For 9 crystals that contain carbon I computed the mean nearest-neighbour distance, density and formation energy with PBEsol in VASP 6.6.1, and the results are collected in the table below.

| crystal | structure | mean nearest-neighbour distance (Å) | density (g/cm³) | formation energy (eV/atom) |
|---|---|---|---|---|
| Si3PbC4 | R3m | 1.8681 | 5.721 | 1.0527 |
| Mo2Si5C7 | R3m | 1.9093 | 4.504 | 0.0053 |
| Mo3SiC4 | P-43m | 1.9319 | 6.265 | 0.4633 |
| TaV4WC6 | P-6 | 2.1243 | 9.160 | −0.1585 |
| Ti6TaWC8 | P2/m | 2.1531 | 7.701 | −0.8058 |
| Ge2PbC | R3m | 2.1786 | 7.332 | 0.6884 |
| Ta3W2C5 | Immm | 2.1929 | 15.098 | −0.3229 |
| AlMo4C3 | P6_3/mmc | 2.1990 | 7.806 | −0.0660 |
| ZrHf2C3 | C2/m | 2.3049 | 10.822 | −0.9985 |

- The formation energy spans from −0.9985 eV/atom for ZrHf2C3 up to 1.0527 eV/atom for Si3PbC4.
- On the whole, a higher density goes along with a lower formation energy in this set.
- The trend breaks for TaV4WC6 relative to Ti6TaWC8, where a higher density (9.160 g/cm³ rather than 7.701 g/cm³) comes with a formation energy that is higher, namely −0.1585 eV/atom rather than −0.8058 eV/atom.
- Splitting the table, the 3 crystals that contain silicon come to a mean formation energy of 0.5071 eV/atom, and the others to −0.2772 eV/atom.